Calculated surface energy and band gap for films with (110) faces

I ran r2SCAN calculations in VASP on 14 films with (110) faces to get their surface energy and band gap. The table gives the results.

| crystal | crystal structure | film | surface energy (J/m²) | band gap (eV) |
|---|---|---|---|---|
| Li3ICl2(110) | I4/mmm | 11.0 Å | 0.0 | 5.63 |
| NaNO2(110) | Imm2 | 6.1 Å | 0.2 | 3.11 |
| MgGaIn2(110) | I-4m2 | 6.6 Å | 0.5 | 0.00 |
| BeSe(110) | zinc blende | 9.1 Å | 0.6 | 2.74 |
| SrCaN(110) | P2/m | 12.6 Å | 0.6 | 0.00 |
| LuVO4(110) | I4_1/amd | 10.0 Å | 1.0 | 3.06 |
| AlP(110) | zinc blende | 15.5 Å | 1.0 | 1.58 |
| TiNbGe4(110) | F222 | 4.3 Å | 1.1 | 0.00 |
| ZnO(110) | zinc blende | 6.4 Å | 1.1 | 1.71 |
| HfNbC2(110) | P4/mmm | 9.1 Å | 1.6 | 0.00 |
| NiH(110) | rock salt | 9.1 Å | 1.8 | 0.00 |
| Mo6C5(110) | C2/m | 13.2 Å | 1.8 | 0.00 |
| VWSi4(110) | C2/m | 11.7 Å | 2.4 | 0.00 |
| Ta8Au(110) | I4/mmm | 6.8 Å | 3.0 | 0.00 |

As a rule, a higher surface energy goes with a smaller band gap in this table. ZnO(110) does not fit this: its surface energy is higher than that of MgGaIn2(110) (1.1 J/m² against 0.5 J/m²), yet its band gap is larger (1.71 eV against 0.00 eV). The surface energy ranges from 0.0 J/m² for Li3ICl2(110) to 3.0 J/m² for Ta8Au(110).